## Change in volume per atom and substitution energy in antimony-doped crystals, calculated values

We tabulate the change in volume per atom and substitution energy for 10 antimony-doped crystals. Every entry was calculated. The method is r2SCAN+rVV10, and the program is the unnamed code.

| crystal | crystal structure | defect | change in volume (%) | substitution energy (eV) |
|---|---|---|---|---|
| YScPt2Bi2 | P-4m2 | Sb-doped, cell of 24 atoms | -0.7 | -0.7 |
| Ge3Bi2Te6 | R3m | Sb-doped, cell of 33 atoms | -0.7 | 0.4 |
| Mo4Te4Se3S | P3m1 | Sb-doped, cell of 36 atoms | -0.5 | 1.1 |
| SiBi4Te7 | P-3m1 | Sb-doped, cell of 48 atoms | -0.2 | 0.3 |
| SiGe7 | Pmn2_1 | Sb-doped, cell of 32 atoms | 2.5 | 0.8 |
| ZnGeN2 | P3m1 | Sb-doped, cell of 36 atoms | 2.6 | 2.4 |
| NbWS4 | P-6m2 | Sb-doped, cell of 24 atoms | 2.6 | 5.1 |
| PtS | P4_2/m | Sb-doped, cell of 32 atoms | 3.1 | 1.5 |
| NbMoTe2Se2 | P-6m2 | Sb-doped, cell of 24 atoms | 3.5 | 3.5 |
| CoSi | P2_13 | Sb-doped, cell of 32 atoms | 5.0 | 6.9 |

The substitution energy mostly grows with the change in volume per atom. A few crystals may break this pattern. Compare Sb-doped PtS with Sb-doped NbWS4. The change in volume per atom is larger for Sb-doped PtS, at 3.1 % against 2.6 %. The substitution energy of Sb-doped PtS, 1.5 eV, is nevertheless lower than that of Sb-doped NbWS4, 5.1 eV. 3 crystals contain bismuth. Their mean change in volume per atom is -0.5 %. The mean for the others is 2.7 %.

Defects are taken as neutral. The reference for exchanged atoms is the pure elements.